# Work function and surface energy of films with (10-11) faces

For each of 8 films with (10-11) faces, the workflow calculated the work function and surface energy with PBE, using CP2K 2026.2. The results are collected in the following table.

| crystal | crystal structure | film | work function (eV) | surface energy (J/m²) |
|---|---|---|---|---|
| IrRu(10-11) | R-3m | 7.0 Å | 5.123 | 2.719 |
| GeSb2Te4(10-11) | R-3m | 7.5 Å | 4.905 | 0.240 |
| Ni3S2(10-11) | R32 | 8.1 Å | 4.652 | 0.683 |
| Sn4As3(10-11) | R-3m | 7.2 Å | 4.396 | 0.458 |
| Bi(10-11) | R-3m | 18.9 Å | 4.308 | 0.315 |
| Al4Cd(10-11) | R-3m | 5.0 Å | 4.019 | 0.655 |
| Mo2N(10-11) | R-3m | 9.8 Å | 3.980 | 2.276 |
| Hf2P2S(10-11) | P-3m1 | 9.3 Å | 3.353 | 1.003 |

- Among all entries, IrRu(10-11) shows the highest surface energy and GeSb2Te4(10-11) the lowest surface energy, with values of 2.719 J/m² and 0.240 J/m² respectively.
- The values for work function and surface energy appear unrelated in this table.
- The crystals Al4Cd(10-11) and Mo2N(10-11) have nearly the same work function (4.019 eV and 3.980 eV) but clearly different values of surface energy, 0.655 J/m² and 2.276 J/m² respectively.